Table of change in volume per atom and distance to the site's neighbours, calculated with SevenNet-l3i5+D3(BJ) in SevenNet 0.13.0, covering 10 point defects in crystals that contain sulfur.

```
crystal    crystal structure                      defect  change in volume (%)  mean distance to neighbours (Å)
W4SeS7                  P3m1                    3.57% Cl                 0.278                             2.48
W3MoS8                  Pmm2  Sb-doped, cell of 24 atoms                 2.516                             2.71
Y2CS                    R-3m   N-doped, cell of 28 atoms                -0.667                             2.49
SbSI                    Pnma  Si-doped, cell of 24 atoms                -0.090                             2.18
WMoTe2S2                P3m1                       25% P                -1.014                             2.44
Cd3SeS2                 P3m1  Al-doped, cell of 36 atoms                -1.446                             2.41
WMoS4                    R3m  In-doped, cell of 24 atoms                 2.260                             2.56
Hf2TeSeS2                 Pm   Y-doped, cell of 24 atoms                 1.918                             2.84
ZrHfSe2S2              P-3m1   V-doped, cell of 24 atoms                -2.984                             2.46
Mo4TeS7                   Pm                      25% Re                 0.390                             2.49
```

The largest distance to the site's neighbours in the table is that of Y-doped Hf2TeSeS2 (2.84 Å), the smallest that of Si-doped SbSI (2.18 Å). There is a general tendency here for a larger change in volume per atom to go with a larger distance to the site's neighbours. Compare Si-doped SbSI with V-doped ZrHfSe2S2: Si-doped SbSI has the larger change in volume per atom (-0.090 % against -2.984 %) but the smaller distance to the site's neighbours (2.18 Å against 2.46 Å).